Films with (110) faces: density of states near the Fermi level and maximum atomic spin moment

This section reports calculated density of states near the Fermi level and maximum atomic spin moment for 10 films with (110) faces. All values come from LDA calculations carried out in GPAW. Prior to these calculations, all structures had been relaxed using PBE.

```
crystal        crystal structure                     film  DOS within 0.2 eV of the Fermi level (states/eV per atom)  max. spin moment of an atom (μB)
YZr2Cu3(110)                   –   7 Å, Zr at the surface                                                       1.48                             0.000
Co(110)                      fcc                    5.0 Å                                                       1.31                             1.828
FeCo2Pt(110)                   –   8 Å, Pt at the surface                                                       1.18                             2.674
AlFe(110)              CsCl type                   10.2 Å                                                       1.07                             1.763
FeCo2Si(110)             Heusler                    6.0 Å                                                       0.91                             2.753
FeCo(110)              CsCl type                    6.0 Å                                                       0.89                             2.744
Fe3CoB2(110)                Fmm2                    7.2 Å                                                       0.85                             2.515
AlFeCo2(110)                   –   8 Å, Al at the surface                                                       0.74                             2.553
HfGa2Co3(110)                  –  12 Å, Hf at the surface                                                       0.64                             0.000
FeCu3(110)                P4/mmm                    7.2 Å                                                       0.62                             2.715
```

In terms of density of states near the Fermi level, YZr2Cu3(110) (1.48 states/eV per atom) and FeCu3(110) (0.62 states/eV per atom) mark the two ends of the range. Within this set, knowing the maximum atomic spin moment of a crystal says little about its density of states near the Fermi level. Comparing FeCo2Pt(110) with FeCu3(110) shows that similar maximum atomic spin moments (2.674 μB, 2.715 μB) can coexist with quite different densities of states near the Fermi level (1.18 states/eV per atom, 0.62 states/eV per atom).